Computed change in volume per atom, distance to the site's neighbours and density of states near the Fermi level for point defects in crystals that contain molybdenum

Calculations with HSE06, performed in the unnamed code, provide the change in volume per atom, distance to the site's neighbours and density of states near the Fermi level of the 11 point defects in crystals that contain molybdenum shown below.

| crystal | crystal structure | defect | change in volume (%) | mean distance to neighbours (Å) | DOS within 0.4 eV of the Fermi level (states/eV per atom) |
|---|---|---|---|---|---|
| BaMoO3 | cubic perovskite | 25% K | −2.0 | 2.831 | 0.3 |
| Mo3Sn | Pm-3n | Al-doped, cell of 32 atoms | −1.1 | 2.767 | 0.4 |
| Ga2Mo2C | P6_3/mmc | 6.25% V | −0.7 | 2.011 | 0.3 |
| Al5Mo | R-3c | Ni-doped, cell of 48 atoms | −0.6 | 2.723 | 0.1 |
| Ti2MoSi2 | P4/mbm | W-doped, cell of 30 atoms | 0.0 | 2.550 | 0.3 |
| MoSi2 | I4/mmm | Al-doped, cell of 27 atoms | 0.6 | 2.632 | 0.2 |
| Mo5Si3 | I4/mcm | Ga-doped, cell of 32 atoms | 0.6 | 2.594 | 0.5 |
| Mo2C | P-31m | Nb-doped, cell of 27 atoms | 0.7 | 2.137 | 0.5 |
| Mo | bcc | Zr-doped, cell of 32 atoms | 1.1 | 2.783 | 0.5 |
| MoP2 | Cmc2_1 | Br-doped, cell of 36 atoms | 1.4 | 2.379 | 0.1 |
| TaMoN | P4/nmm | 25% As | 23.8 | 2.848 | 0.3 |

The change in volume per atom and the density of states near the Fermi level of these crystals show no evident connection.